# Crystals of space group C2 that contain selenium: Poisson's ratio and transverse speed of sound

We calculate the Poisson's ratio and transverse speed of sound of 8 crystals of space group C2 that contain selenium. We use PET-OMAD-S and run the calculations in UPET. The table below shows the results. These calculations do not show whether all of these crystals can be made. Some of them exist only on paper.

```
crystal	Poisson's ratio	transverse speed of sound (km/s)
ZnHgSiSe2S2	0.28	1.95
Li2Al2Te3Se	0.31	1.82
Ga4Te3Se3	0.22	1.81
Li2In4Bi2SeS3	0.35	1.47
SiGeSe2S2	0.24	1.89
Sc4Te3Se3	0.29	1.75
Al2Ag2SeS3	0.38	2.04
ZnAl4CdSe8	0.26	2.23
```

In this table the Poisson's ratio and the transverse speed of sound show no clear relation. The Poisson's ratio ranges from 0.22 for Ga4Te3Se3 to 0.38 for Al2Ag2SeS3.